### The volume per atom, minimum direct gap and density of crystals of four elements

For 13 crystals of four elements, the volume per atom, minimum direct gap and density were calculated with PBE in VASP 6.6.1. The values are collected in the following table. The mean atomic mass follows from the chemical formula, so it does not depend on the calculations.

| crystal | volume per atom (Å³) | minimum direct gap (eV) | density (g/cm³) | mean atomic mass (u) |
|---|---|---|---|---|
| KLiZrN2 (P-4m2) | 17.9 | 2.528 | 3.070 | 33 |
| NaSc2NbO6 (P4mm) | 13.3 | 2.012 | 3.775 | 30 |
| SiSbAsO7 (P6_3) | 14.4 | 2.106 | 3.888 | 34 |
| LiAlAs2O7 (C2) | 11.3 | 3.115 | 3.964 | 27 |
| AlGaIn4P6 (Pm) | 24.4 | 0.807 | 4.199 | 62 |
| Mg6ZnSnSe8 (C2/m) | 21.6 | 1.433 | 4.613 | 60 |
| Zn3Cd3Se2S4 (P3m1) | 24.2 | 0.678 | 4.685 | 68 |
| KAg2AsO4 (I-42m) | 16.2 | 0.963 | 5.054 | 49 |
| MgGaInO4 (R3m) | 12.1 | 2.047 | 5.359 | 39 |
| KTa2HO6 (R3) | 14.9 | 3.793 | 5.560 | 50 |
| RbLiBi2O4 (C2) | 20.9 | 2.327 | 5.702 | 72 |
| YScPdO4 (I4mm) | 12.4 | 0.949 | 5.834 | 43 |
| ZrTi2Pb3O9 (P-3m1) | 13.4 | 2.254 | 7.895 | 64 |

The table shows a tendency for the mean atomic mass to be higher in crystals whose volume per atom is larger. KLiZrN2 and ZrTi2Pb3O9 run against this tendency. KLiZrN2 has the larger volume per atom of the two (17.9 Å³ and 13.4 Å³), while its mean atomic mass is lower (33 u and 64 u). AlGaIn4P6 and RbLiBi2O4 form a further exception: the larger volume per atom belongs to AlGaIn4P6 (24.4 Å³ compared with 20.9 Å³), yet its mean atomic mass is lower (62 u compared with 72 u). The largest volume per atom in the table belongs to AlGaIn4P6 (24.4 Å³), the smallest to LiAlAs2O7 (11.3 Å³).